# Table of density and mean nearest-neighbour distance for crystals that contain ruthenium

For this table I ran SevenNet 0.13.0 with SevenNet-0 on 16 crystals that contain ruthenium and took their density and mean nearest-neighbour distance from the output. I added the mean atomic mass for comparison, but it comes straight from the formula rather than from the calculations.

```
crystal              density (g/cm³)  mean nearest-neighbour distance (Å)  mean atomic mass (u)
Rb2RuF6 (P-3m1)                4.095                               2.1991                  42.9
Ca2LiRuO6 (I4/m)               4.150                               2.0187                  28.4
TiRuO4 (P-42_1m)               5.395                               1.9488                  35.5
Sr2ZrRuO6 (P4/mmm)             5.584                               2.1846                  46.4
Sr2NbRuO6 (P4/mcc)             5.921                               2.1397                  46.5
Ba2LaRuO6 (P-1)                6.283                               2.1902                  61.1
CoPtRu2Si8 (R-3m)              6.402                               2.3594                  56.7
Al4Ni2RhRu (R-3m)              6.931                               2.5336                  53.7
AlRhRu (Pmmm)                  7.440                               2.5515                  77.0
HfRuSe4 (P4/mmm)               7.931                               2.6995                  99.2
Ni2PtRuSi4 (Pm)                8.147                               2.3825                  65.7
Ru2SnPbO6 (P4/mmm)             8.204                               2.1432                  62.4
Co3Ni5Ru2 (P-6m2)              9.607                               2.4924                  67.2
NiPd2RuGe2 (P4/nmm)            9.835                               2.4307                  86.3
HfRu5 (F-43m)                 12.311                               2.6778                 114.0
IrRu5 (P-6m2)                 13.659                               2.6947                 116.3
```

The density ranges from 4.095 g/cm³ for Rb2RuF6 up to 13.659 g/cm³ for IrRu5. Where the density is higher, the mean atomic mass is mostly higher as well. One case that goes against this is Ru2SnPbO6 and AlRhRu: Ru2SnPbO6 has the higher density of the two (8.204 g/cm³ against 7.440 g/cm³), yet its mean atomic mass of 62.4 u is lower than the 77.0 u of AlRhRu. Although the atoms of AlRhRu are heavier than those of Ru2SnPbO6, each takes up more room (17.2 Å³ against 12.6 Å³), and that is why AlRhRu is the less dense of the two.